For 19 crystals that contain arsenic, the shear modulus, bulk modulus, Poisson's ratio and volume per atom were calculated with PET-OMAD-S using UPET, and the results are collected in the table below.

```
crystal,structure,shear modulus (GPa),bulk modulus (GPa),Poisson's ratio,volume per atom (Å³)
NbWAsP3,Cm,98.95,161.84,0.25,15.6
ScAsO4,I4_1/amd,70.13,148.25,0.30,11.7
LaRu2As2,I4/mmm,58.98,117.47,0.28,18.3
AlAs,NiAs type,27.96,83.23,0.35,18.0
Al3BAs4,P-43m,42.41,77.50,0.27,20.4
BeCdSi2As4,I-4,39.62,71.01,0.26,21.2
Al4As3P,Pmm2,37.19,70.80,0.28,22.2
Al8As7P,Pm,36.93,69.24,0.27,22.6
Ga6SbAs2P3,C2,39.57,67.89,0.26,22.2
Y4Bi3As,Pm-3m,36.18,63.22,0.26,28.7
AlGaIn2As3P,Cm,30.34,61.63,0.29,24.7
GaInAs2,R3m,28.93,57.36,0.28,25.5
Sr3Zn6Sb2As4,C2/m,27.18,54.25,0.29,23.3
Al2In2SbAs3,R3m,27.82,53.92,0.28,27.1
AlIn7Sb3As2P3,Pm,24.26,52.96,0.30,28.6
Mg6BiAs3,Cm,18.72,45.49,0.32,22.8
Al2In6Sb7As,Cm,21.10,44.55,0.30,32.2
Mg6Sb3As,Cm,15.90,44.10,0.34,24.5
In2BiAs,I-42d,17.99,41.57,0.31,32.7
```

If the crystals are compared in pairs, the one with the higher bulk modulus usually also has the higher shear modulus. Compare AlAs with Ga6SbAs2P3: AlAs has the higher bulk modulus (83.23 GPa against 67.89 GPa) but the lower shear modulus (27.96 GPa against 39.57 GPa). NbWAsP3 has the highest shear modulus in the table, at 98.95 GPa, whereas the lowest shear modulus belongs to Mg6Sb3As, at 15.90 GPa.